# Point defects in crystals that contain carbon compared by substitution energy, distance to the site's neighbours and change in volume per atom

The table below lists the substitution energy, distance to the site's neighbours and change in volume per atom of 8 point defects in crystals that contain carbon, all calculated with SevenNet-l3i5+D3(BJ) in SevenNet.

| crystal | crystal structure | defect | substitution energy (eV) | mean distance to neighbours (Å) | change in volume (%) |
|---|---|---|---|---|---|
| Y2CS | R-3m | N-doped, cell of 28 atoms | −2.8 | 2.4941 | −0.7 |
| H6C6Br3N | P2_1/m | I-doped, cell of 32 atoms | 0.2 | 2.1335 | 1.7 |
| Si5SnC6 | Cm | Al-doped, cell of 48 atoms | −2.0 | 1.9822 | −1.3 |
| AgBC4N4 | P-43m | As-doped, cell of 40 atoms | 3.3 | 1.6566 | 1.6 |
| SiC | P6_3mc | B-doped, cell of 32 atoms | 1.8 | 1.9630 | 1.1 |
| Si2SnC3 | Imm2 | B-doped, cell of 30 atoms | 0.6 | 1.9912 | 0.9 |
| SrCO3 | R-3c | Mg-doped, cell of 40 atoms | 1.8 | 2.1842 | −5.4 |
| ZnCN2 | I-42d | Ga-doped, cell of 32 atoms | 3.3 | 1.7613 | 0.2 |

As a rule, a higher substitution energy goes along with a smaller distance to the site's neighbours in this table, though it doesn't hold for every pair. Mg-doped SrCO3 and Al-doped Si5SnC6 go against it. The substitution energy of Mg-doped SrCO3 is higher than that of Al-doped Si5SnC6 (1.8 eV and −2.0 eV), but the distance to the site's neighbours of Mg-doped SrCO3 is larger: 2.1842 Å compared with 1.9822 Å.